## Calculated densities for crystals of space group Fm-3m

Using MACE with MACE-MPA-0, we computed the densities of 15 crystals of space group Fm-3m. The table summarizes the results. The mean atomic mass column is taken from the formulas rather than computed.

```
crystal    mean atomic mass (u)  density (g/cm³)
Ca6SiCO2                  31.26              2.5
K2CuSbCl6                 47.62              2.8
Cs2AgPCl6                 61.74              3.5
SrMgTi2O6                 30.37              4.3
Sr2NbAlO6                 39.11              5.3
ZrGe2SnO6                 45.12              5.4
Sr2AgIO6                  50.60              5.7
Ba2ZnMoO6                 53.20              6.3
TaZn2AlO6                 43.47              6.4
BaTi2PbO6                 53.63              6.9
Ba2ZrTaO6                 64.28              7.2
TaFeSn2O6                 57.02              7.2
SrPb2TeO6                 72.56              7.5
CaPb2TeO6                 67.81              7.6
CuPt7                    178.64             19.5
```

In this set, the density is highest for CuPt7 (19.5 g/cm³) and lowest for Ca6SiCO2 (2.5 g/cm³). Looking across the table, density and mean atomic mass mostly move together, a higher density usually meaning a higher mean atomic mass. TaZn2AlO6 runs against this trend: its density is higher than that of Cs2AgPCl6 (6.4 g/cm³ against 3.5 g/cm³), yet its mean atomic mass, at 43.47 u, is lower than the 61.74 u of Cs2AgPCl6. For Cs2AgPCl6 the heavier atoms are outweighed by a larger volume per atom, 28.9 Å³ against 11.2 Å³ for TaZn2AlO6, so Cs2AgPCl6 ends up the less dense of the two. Another exception is Sr2NbAlO6. Compared with K2CuSbCl6, it has a higher density, 5.3 g/cm³ against 2.8 g/cm³, yet a mean atomic mass that is lower, 39.11 u against 47.62 u. The volume per atom of K2CuSbCl6, 28.1 Å³, exceeds that of Sr2NbAlO6, 12.2 Å³. This is why K2CuSbCl6 is the less dense crystal, even with heavier atoms.